Table of band gap and c/a ratio for crystals that contain gallium

For each of 8 crystals that contain gallium, the band gap and c/a ratio were calculated with PBEsol using the unnamed plane-wave code and are given in the table below.

```
crystal,band gap (eV),c/a
TlGaTe2 (I4/mcm),0.24,0.810
MnGaGe (P4/nmm),0.00,1.481
GaS (P6_3/mmc),1.29,4.256
YGa2 (P6/mmm),0.00,0.967
GaPt3 (I4/mcm),0.00,1.442
CdGa2Te4 (I-4),1.13,1.931
Zn3InGaO6 (R3m),1.00,12.577
GaAgSe2 (chalcopyrite),0.23,1.877
```

Crystals with a larger band gap mostly have a larger c/a ratio as well. Compare TlGaTe2 and MnGaGe. The band gap is 0.24 eV for TlGaTe2 and 0.00 eV for MnGaGe, and the c/a ratio is 0.810 for TlGaTe2 and 1.481 for MnGaGe. The crystal with the larger band gap thus has the smaller c/a ratio, against the tendency.